For 9 crystals that contain manganese, net spin moment per atom and volume per atom were computed at the PBEsol level using the unnamed plane-wave code and are summarized in the table. Unlike the other columns, the mean atomic mass follows from the chemical formula rather than from calculation.

```
crystal              net moment per atom (μB)  mean atomic mass (u)  volume per atom (Å³)
MnCrBi2 (Pnnm)                          1.535                 131.2                 21.51
La4Mn3FeSi4 (I-42m)                     0.417                  74.1                 19.58
LaMnSi (P4/nmm)                         0.575                  74.0                 19.68
Mn4FeRh7Si4 (P-43m)                     1.156                  69.3                 12.63
MnAs (NiAs type)                        1.216                  64.9                 14.74
MnGe (P2_13)                            0.929                  63.8                 12.81
Mn2AlAgO4 (I-42m)                       1.248                  38.6                 12.66
LiMn2O3 (C2/c)                          1.332                  27.5                  9.25
LiMn2FeO6 (R3)                          0.100                  26.9                  9.15
```

Within this table, volume per atom does not follow net spin moment per atom in any evident way.